### Volume per atom, lattice parameter c, formation energy and density of states near the Fermi level of crystals of space group P4/mbm

For 6 crystals of space group P4/mbm, the volume per atom, lattice parameter c, formation energy and density of states near the Fermi level were calculated with r2SCAN+SOC. The calculations were done in the unnamed plane-wave code. The table shows the results.

```json
[
  {"crystal": "Th3Al2", "volume per atom (Å³)": 27.544, "c (Å)": 3.77, "formation energy (eV/atom)": -0.28, "DOS within 0.2 eV of the Fermi level (states/eV per atom)": 1.12},
  {"crystal": "Th3Pb2", "volume per atom (Å³)": 31.596, "c (Å)": 4.31, "formation energy (eV/atom)": -0.46, "DOS within 0.2 eV of the Fermi level (states/eV per atom)": 0.90},
  {"crystal": "Th3Ge2", "volume per atom (Å³)": 26.608, "c (Å)": 4.16, "formation energy (eV/atom)": -0.76, "DOS within 0.2 eV of the Fermi level (states/eV per atom)": 0.80},
  {"crystal": "Th3Si2", "volume per atom (Å³)": 25.666, "c (Å)": 4.17, "formation energy (eV/atom)": -0.70, "DOS within 0.2 eV of the Fermi level (states/eV per atom)": 0.77},
  {"crystal": "Zr2TaGe2", "volume per atom (Å³)": 18.361, "c (Å)": 3.78, "formation energy (eV/atom)": -0.79, "DOS within 0.2 eV of the Fermi level (states/eV per atom)": 0.40},
  {"crystal": "Zr2WSi2", "volume per atom (Å³)": 17.030, "c (Å)": 3.80, "formation energy (eV/atom)": -0.78, "DOS within 0.2 eV of the Fermi level (states/eV per atom)": 0.27}
]
```

Th3Pb2 has a volume per atom of 31.596 Å³. This is the largest volume per atom in the table. Zr2WSi2 has the smallest volume per atom, at 17.030 Å³. The density of states near the Fermi level and the volume per atom seem to rise together. There may be exceptions to this. One exception can be seen when Th3Al2 is compared with Th3Pb2. Th3Al2 has the higher density of states near the Fermi level, 1.12 states/eV per atom against 0.90 states/eV per atom. But its volume per atom is smaller, 27.544 Å³ against 31.596 Å³.